For 15 crystals of three elements, the table gives the maximum atomic spin moments, as calculated with LDA in GPAW 26.7.0. The geometries used here come from a relaxation with r2SCAN. The column of mean atomic mass is derived from the formula alone.

| crystal | structure | max. spin moment of an atom (μB) | mean atomic mass (u) |
|---|---|---|---|
| GaNi9Ge2 | P-3m1 | 0.000 | 62 |
| V2AlB2 | Cmmm | 0.000 | 30 |
| VCo2Ni | R-3m | 0.000 | 57 |
| V2AlO4 | spinel | 0.000 | 28 |
| Co4RuMo3 | C2 | 0.000 | 78 |
| CaCo2As2 | I4/mmm | 0.593 | 62 |
| ZrCuF6 | Fm-3m | 0.753 | 34 |
| VSn3O8 | Immm | 0.933 | 45 |
| RuGe3O8 | Immm | 1.004 | 37 |
| TiVO3 | R3c | 1.621 | 29 |
| MgMn6Ge6 | P6/mmm | 1.885 | 61 |
| Fe2CoSi | F-43m | 2.487 | 50 |
| RbCoF3 | P4/mmm | 2.560 | 40 |
| Mn4In5Ni | P4/mmm | 3.169 | 85 |
| MnCdS2 | Cm | 4.061 | 58 |

Maximum atomic spin moment and mean atomic mass appear unrelated in these data. Of the crystals, 3 contain manganese. Their mean maximum atomic spin moment is 3.038 μB, against 0.829 μB for the others.